The table lists densities for 17 crystals with the fluorite structure, calculated with PBE in VASP 6.6.1. Mean atomic masses are obtained from the formulas, not from the calculations.

| crystal | mean atomic mass (u) | density (g/cm³) |
|---|---|---|
| CuOs2 | 148.0 | 16.2 |
| SmW2 | 172.7 | 12.6 |
| TlRu2 | 135.5 | 11.4 |
| TiHg2 | 149.7 | 10.7 |
| PbO2 | 79.7 | 10.0 |
| CuRh2 | 89.8 | 9.7 |
| PtSe2 | 117.7 | 9.4 |
| LuH2 | 59.0 | 9.2 |
| InRu2 | 105.7 | 9.2 |
| PbTe2 | 154.1 | 6.9 |
| PbSe2 | 121.7 | 6.7 |
| VCd2 | 91.9 | 6.3 |
| PbS2 | 90.4 | 5.8 |
| GeH2 | 24.9 | 4.3 |
| SrCl2 | 52.8 | 3.0 |
| TiBe2 | 22.0 | 2.6 |
| BeH2 | 3.7 | 1.2 |

The data show a tendency for a higher mean atomic mass to go with a higher density. The tendency does not hold for PbSe2 compared with PbO2. Although the mean atomic mass of PbSe2 is higher (121.7 u against 79.7 u), its density, 6.7 g/cm³, is lower than the 10.0 g/cm³ of PbO2. PbSe2 has the heavier atoms, yet the lower density. This follows from its volume per atom of 30.2 Å³, compared with 13.2 Å³ for PbO2: the gain in volume exceeds the gain in mass. The largest value of density is found for CuOs2, the smallest for BeH2. The two values are 16.2 g/cm³ and 1.2 g/cm³.